**Computed outward shift of the neighbours, maximum gap near the Fermi level, maximum shift of a host atom and defect formation energy for a set of point defects in crystals that contain germanium**

For 7 point defects in crystals that contain germanium, the outward shift of the neighbours, maximum gap near the Fermi level, maximum shift of a host atom and defect formation energy were calculated with PBE in VASP 6.6.1. The results follow.

```
crystal    crystal structure                                               defect  mean outward shift of neighbours (Å)  max. gap near the Fermi level (eV)  max. shift of a host atom (Å)  defect formation energy (eV)
GeSn3O8                 Immm            O vacancy (site 3 of 3), cell of 23 atoms                                -0.073                               0.561                          0.168                         3.705
GeSnO4                I4_1md  O vacancy (next to 1 Ge and 2 Sn), cell of 35 atoms                                -0.145                               1.114                          0.577                         3.714
SiGeSn2O8               Cmmm  O vacancy (next to 1 Si and 2 Sn), cell of 23 atoms                                -0.092                               1.337                          0.225                         3.382
Si2GeN4                  R3m           Ge vacancy (4-fold site), cell of 27 atoms                                 0.136                               2.196                          0.155                         7.653
Si3Ge3N8                R-3m                  Ge-on-Si antisite, cell of 28 atoms                                 0.064                               2.532                          0.071                         2.705
Mg4SiGeO8               P3m1            O vacancy (site 3 of 4), cell of 27 atoms                                -0.132                               2.726                          0.132                         5.980
Si5GeN8                  I-4    Ge-on-Si antisite (site 1 of 2), cell of 28 atoms                                 0.095                               3.394                          0.095                         2.262
```

At the two ends of the range in maximum gap near the Fermi level stand the Ge-on-Si antisite in Si5GeN8, with 3.394 eV, and the O vacancy in GeSn3O8, with 0.561 eV. Crystals with a larger maximum gap near the Fermi level tend to have a smaller maximum shift of a host atom.

An exception is the O vacancy in GeSnO4. With a larger maximum gap near the Fermi level than the O vacancy in GeSn3O8 (1.114 eV and 0.561 eV), it has the larger maximum shift of a host atom (0.577 Å and 0.168 Å). Averaged over the 3 crystals that contain tin, the maximum gap near the Fermi level is 1.004 eV. The remaining crystals average 2.712 eV.